## Films that contain hafnium: ionisation energy and mean nearest-neighbour distance

Calculated with PBEsol in GPAW 26.7.0, the ionisation energy and mean nearest-neighbour distance of 9 films that contain hafnium are summarized in the following table.

```
crystal          crystal structure    film  ionisation energy (eV)  mean nearest-neighbour distance (Å)
HfSnS3(010)                   Pnma   7.4 Å                     6.0                               2.4214
HfTiO4(100)                   P2_1   9.7 Å                     7.3                               1.9463
RbHfAgTe3(010)              P2_1/m   4.2 Å                     5.2                               2.8571
ZrHfS4(010)                 P2_1/m   5.6 Å                     5.0                               2.4767
HfSnO4(010)                   Cmmm  10.2 Å                     7.0                               2.0225
HfGeTe4(110)                Cmc2_1  11.5 Å                     4.8                               2.7186
HfSiO4(100)                P-42_1m   9.0 Å                     7.5                               1.7527
Rb2CaHfSe4(010)               C2/m  10.1 Å                     4.0                               2.8012
Cs2HfCl6(111)                Fm-3m   5.9 Å                     6.9                               2.6881
```

Among the crystals listed, the largest mean nearest-neighbour distance is found for RbHfAgTe3(010), at 2.8571 Å, while HfSiO4(100) has the smallest, at 1.7527 Å. A larger mean nearest-neighbour distance mostly goes together with a lower ionisation energy.

For RbHfAgTe3(010) and HfGeTe4(110), the trend does not hold: the mean nearest-neighbour distance is 2.8571 Å for RbHfAgTe3(010) and 2.7186 Å for HfGeTe4(110), whereas the ionisation energy is 5.2 eV and 4.8 eV, respectively, so the ionisation energy of RbHfAgTe3(010) is higher. Similar mean nearest-neighbour distances do not guarantee similar ionisation energies: HfGeTe4(110) and Cs2HfCl6(111) have mean nearest-neighbour distances of 2.7186 Å and 2.6881 Å but ionisation energies of 4.8 eV and 6.9 eV.